## Density of states near the Fermi level and distance to the site's neighbours of point defects in crystals that contain silicon

For 10 point defects in crystals that contain silicon, the density of states near the Fermi level and distance to the site's neighbours given here were calculated with PBE, using Quantum ESPRESSO.

| crystal | crystal structure | defect | DOS within 0.4 eV of the Fermi level (states/eV per atom) | mean distance to neighbours (Å) |
|---|---|---|---|---|
| Si3C | C2/m | 12.5% B | 0.1 | 1.689 |
| SiGeSn | P3m1 | 12.5% Ga | 0.1 | 2.468 |
| Si4Ge3C | P-43m | Pb-doped, cell of 32 atoms | 0.1 | 2.584 |
| NbSi2C3 | R3 | B-doped, cell of 24 atoms | 0.3 | 2.047 |
| Ni3PdSi4 | Pm | 16.7% Pt | 0.3 | 2.623 |
| CoNi4Si10 | I4/mmm | 10% As | 0.3 | 2.638 |
| WSiC2 | P3m1 | N-doped, cell of 32 atoms | 0.3 | 1.952 |
| SiTe2 | – | 25% In, sheet | 0.5 | 2.918 |
| BaIn4Si3 | P4/mmm | 16.7% Ge | 0.5 | 3.001 |
| TiNbSiGe | Pmmm | 25% Ta | 0.5 | 2.857 |

Among the crystals listed, BaIn4Si3 with 16.7% Ge has the largest distance to the site's neighbours, at 3.001 Å, and Si3C with 12.5% B the smallest, at 1.689 Å. A tendency can be seen for the distance to the site's neighbours to be larger in those crystals whose density of states near the Fermi level is higher. An exception is N-doped WSiC2 compared with Pb-doped Si4Ge3C: its density of states near the Fermi level is higher, 0.3 states/eV per atom against 0.1 states/eV per atom, yet its distance to the site's neighbours, 1.952 Å, is smaller than the 2.584 Å of Pb-doped Si4Ge3C. Of the crystals listed, 4 contain carbon. Their distance to the site's neighbours averages 2.068 Å, while the remaining crystals average 2.751 Å.